Change in volume per atom and distance to the site's neighbours of point defects in crystals that contain aluminium

This table covers 8 point defects in crystals that contain aluminium. For each crystal it gives the change in volume per atom and distance to the site's neighbours. The values come from calculations with SevenNet-l3i5 in SevenNet.

| crystal | crystal structure | defect | change in volume (%) | mean distance to neighbours (Å) |
|---|---|---|---|---|
| ZnAl2O4 | spinel | Ga-doped, cell of 56 atoms | 0.633 | 2.004 |
| Sc2AlInN4 | P2/m | Sn-doped, cell of 32 atoms | 2.317 | 2.265 |
| Al4As3P | R3m | O-doped, cell of 32 atoms | -1.403 | 2.275 |
| Al2In5AsP6 | Imm2 | Zn-doped, cell of 28 atoms | -0.098 | 2.449 |
| AlGaNi2 | Heusler | Pb-doped, cell of 32 atoms | 3.561 | 2.690 |
| AlIn2Sb2As | P3m1 | 25% Mg | -1.248 | 2.720 |
| AlInSbP | R3m | Se-doped, cell of 28 atoms | 1.700 | 2.734 |
| Nb3AlC2 | P6_3/mmc | 16.7% Ga | -0.076 | 3.013 |

The distance to the site's neighbours does not tell us much about the change in volume per atom here. The distance to the site's neighbours ranges from 2.004 Å for Ga-doped ZnAl2O4 to 3.013 Å for Nb3AlC2 with 16.7% Ga.